We calculated the layer spacing and energy above the bulk of 9 sheets that contain hafnium with MACE-MPA-0+D3(BJ), using MACE, and list them in the table.

| crystal | form | layer spacing (Å) | energy above the bulk (J/m²) |
|---|---|---|---|
| HfSn4S10 | 2 layers | 5.572 | 0.366 |
| ZrHf2TiS8 | 2 layers | 5.700 | 0.403 |
| ZrHfS4 | 3 layers | 5.746 | 0.406 |
| Hf3Se2S4 | 2 layers | 5.809 | 0.420 |
| ZrHf2Se4S2 | 2 layers | 5.950 | 0.445 |
| HfCdCl6 | 2 layers | 5.951 | 0.192 |
| Hf2Se3S | 3 layers | 5.964 | 0.474 |
| ZrHf4Se10 | 2 layers | 6.061 | 0.469 |
| ZrHf3Se8 | 2 layers | 6.061 | 0.465 |

A mean layer spacing of 5.790 Å belongs to the 6 crystals that contain sulfur, and one of 6.024 Å to all the others. The energy above the bulk and the layer spacing largely go together: a higher energy above the bulk usually comes with a larger layer spacing. Not every pair fits, however. Compared with HfCdCl6, ZrHfS4 has the higher energy above the bulk, 0.406 J/m² against 0.192 J/m², and still its layer spacing of 5.746 Å is smaller than the 5.951 Å of HfCdCl6.